Calculated distance to the site's neighbours and change in volume per atom of point defects in crystals that contain silver

Calculations with r2SCAN in VASP were made for 16 point defects in crystals that contain silver, and the distance to the site's neighbours and change in volume per atom obtained from them are listed below.

| crystal | crystal structure | defect | mean distance to neighbours (Å) | change in volume (%) |
|---|---|---|---|---|
| CdAg2GeTe4 | I-42m | Sb-doped, cell of 32 atoms | 2.867 | 1.9 |
| SrAgAs | P6_3/mmc | Pb-doped, cell of 24 atoms | 2.846 | 3.7 |
| MgCd4Ag5 | P4/mmm | 20% Pd | 3.020 | -2.0 |
| CrAgSe2 | R3m | Cu-doped, cell of 28 atoms | 2.547 | -1.3 |
| Ag2Pt3 | C2/m | 8.33% Cd | 2.848 | 0.4 |
| AlAgO2 | P6_3/mmc | 25% S | 2.308 | 15.9 |
| Ag2O | Pn-3m | N-doped, cell of 24 atoms | 2.001 | -0.9 |
| InAgS2 | I-42d | 25% Zn | 2.373 | -0.4 |
| AgGaS2 | I-42d | 25% Pt | 2.412 | -2.3 |
| Ga3AgAs2Se2 | P-4m2 | Hg-doped, cell of 32 atoms | 2.706 | 1.8 |
| Nb4Ag2O11 | R3c | Cl-doped, cell of 34 atoms | 2.601 | 4.0 |
| VAg3Te4 | P-43m | 6.25% Bi | 2.766 | 0.1 |
| GaAgO2 | R-3m | 7.69% Hg | 2.229 | 0.8 |
| K2AgAs | Cmcm | 12.5% Sn | 2.683 | 2.4 |
| VAg3Se3S | R3m | P-doped, cell of 32 atoms | 2.366 | -0.3 |
| Ag2Te | P2_1/c | I-doped, cell of 24 atoms | 3.149 | 1.5 |

In this table, knowing the distance to the site's neighbours of a crystal said little about its change in volume per atom. For the 4 crystals that contain oxygen, the mean distance to the site's neighbours was 2.285 Å. For the rest of the table it was 2.715 Å. The largest distance to the site's neighbours in the table was that of I-doped Ag2Te, 3.149 Å, and the smallest was that of N-doped Ag2O, 2.001 Å.